## Lattice parameter a, elastic constant C44 and Young's modulus for a set of crystals of space group P-43m that contain sulfur

Calculated lattice parameter a, elastic constant C44 and Young's modulus are given for 11 crystals of space group P-43m that contain sulfur. The calculations used PBE and were run in VASP.

```
crystal	a (Å)	C44 (GPa)	Young's modulus (GPa)
Rb4SnS4	6.830	5.17	16.41
Li3NbS4	6.089	3.75	16.84
Rb4SeS4	6.824	4.94	16.09
Li3SbS4	6.171	3.80	14.72
K4SnS4	6.579	6.75	20.18
Y3BePS4	5.874	43.84	88.43
Ag4SO	5.108	0.86	3.64
Cu4SO	4.620	3.51	12.90
Sc3BePS4	5.618	47.26	89.03
Cs4SnS4	7.125	4.22	12.98
NaLi4Ag3S4	6.050	14.99	45.25
```

The largest lattice parameter a in the table belongs to Cs4SnS4 (7.125 Å), the smallest to Cu4SO (4.620 Å). No clear dependence of the elastic constant C44 on the lattice parameter a can be read from the table.

The 3 crystals that contain tin have a mean lattice parameter a of 6.845 Å. For the others the mean is 5.794 Å. Going down the group with the other elements unchanged (K4SnS4 6.579 Å, Rb4SnS4 6.830 Å, Cs4SnS4 7.125 Å), the lattice parameter a increases at each step.